**Calculated density of states near the Fermi level and Fermi velocity of crystals of space group P4/mmm**

For 17 crystals of space group P4/mmm, the density of states near the Fermi level and Fermi velocity were calculated with PW91 in FLEUR MaX-R8.1. The results follow. The structures used here are those obtained by relaxation with PBEsol.

| crystal | DOS within 0.2 eV of the Fermi level (states/eV per atom) | mean Fermi velocity (×10⁵ m/s) |
|---|---|---|
| Ag2RhRu | 1.649 | 2.54 |
| MnNi3 | 1.267 | 1.90 |
| NbRu | 1.175 | 4.64 |
| TiTaRu2 | 0.780 | 3.13 |
| TiNbRu2 | 0.756 | 3.51 |
| NbGaCo2 | 0.709 | 3.92 |
| ScNbGa2 | 0.672 | 2.99 |
| NbCo2Cu | 0.647 | 1.76 |
| Sc2ZnAl | 0.636 | 3.18 |
| Al2RhRu | 0.387 | 5.94 |
| TaAl | 0.348 | 5.44 |
| Ga2RhRu | 0.340 | 6.23 |
| TaNbC2 | 0.334 | 8.61 |
| Cd2TeSe | 0.307 | 4.80 |
| NaSb | 0.306 | 11.68 |
| ZnNi | 0.295 | 7.29 |
| Ga2Cu | 0.262 | 10.65 |

Of all entries, Ag2RhRu has the highest density of states near the Fermi level, at 1.649 states/eV per atom. Ga2Cu has the lowest, at 0.262 states/eV per atom. Crystals with a higher Fermi velocity tend to have a lower density of states near the Fermi level. NbRu and NbCo2Cu depart from this. NbRu has the higher Fermi velocity (4.64 ×10⁵ m/s against 1.76 ×10⁵ m/s), yet its density of states near the Fermi level is higher (1.175 states/eV per atom against 0.647 states/eV per atom).